Calculated volume per atom and shortest interatomic distance: crystals that contain tin

The table below collects the volume per atom and shortest interatomic distance for 13 crystals that contain tin, computed with r2SCAN in the unnamed code. As for the mean atomic mass, that's read straight off the formula rather than computed.

```
crystal                     volume per atom (Å³)  mean atomic mass (u)  shortest distance (Å)
CsSnI3 (cubic perovskite)                   48.2                126.46                  3.113
ZnSnP2 (chalcopyrite)                       22.6                 61.51                  2.380
CoSn (P6/mmm)                               16.6                 88.82                  2.583
SnTe (rock salt)                            32.3                123.16                  3.185
TlSnCl3 (cubic perovskite)                  33.4                 85.89                  2.754
SnSe2 (rutile)                              27.8                 92.22                  2.661
CsSnBr3 (cubic perovskite)                  39.9                 98.27                  2.914
Mg2Sn (Fm-3m)                               25.8                 55.77                  2.928
SnSe (rock salt)                            27.3                 98.84                  3.010
Cu3Sn (P6_3/mmc)                            14.1                 77.34                  2.570
BaSnO3 (cubic perovskite)                   14.1                 60.81                  2.066
Cu2ZnSnS4 (I-4)                             19.8                 54.93                  2.299
SnO2 (rutile)                               12.1                 50.24                  2.059
```

On the whole, volume per atom and shortest interatomic distance go up together, in the sense that crystals whose volume per atom is larger mostly have a larger shortest interatomic distance. One exception is TlSnCl3 against SnSe: TlSnCl3 has the larger volume per atom (33.4 Å³ against 27.3 Å³), yet its shortest interatomic distance is smaller, 2.754 Å against 3.010 Å.